This table lists the density and volume per atom of 14 crystals of the CsCl type that contain gold, as calculated with r2SCAN in VASP. The mean atomic mass is not a calculated result but follows from the formula.

| crystal | density (g/cm³) | volume per atom (Å³) | mean atomic mass (u) |
|---|---|---|---|
| KAu | 6.5 | 30.316 | 118.0 |
| CsAu | 7.0 | 39.225 | 164.9 |
| NaAu | 8.8 | 20.713 | 110.0 |
| ScAu | 10.3 | 19.423 | 121.0 |
| MgAu | 10.5 | 17.430 | 110.6 |
| ZrAu | 12.0 | 19.901 | 144.1 |
| AuSn | 12.1 | 21.681 | 157.8 |
| BeAu | 13.4 | 12.775 | 103.0 |
| ZnAu | 13.9 | 15.640 | 131.2 |
| AgAu | 14.4 | 17.608 | 152.4 |
| NiAu | 15.2 | 13.922 | 127.8 |
| HfAu | 16.2 | 19.235 | 187.7 |
| AuW | 19.1 | 16.597 | 190.4 |
| AuPt | 19.8 | 16.459 | 196.0 |

The largest volume per atom in the table belongs to CsAu (39.225 Å³), the smallest to BeAu (12.775 Å³). As a rule, a larger volume per atom goes with a lower density in this table, though not in every case. Not every pair follows this. For HfAu, the volume per atom is larger than for BeAu (19.235 Å³ against 12.775 Å³), but the density is higher (16.2 g/cm³ against 13.4 g/cm³). HfAu takes up more room per atom than BeAu, yet it is denser. The reason is the mean atomic mass, 187.7 u for HfAu against 103.0 u for BeAu, since density equals mean atomic mass over volume per atom.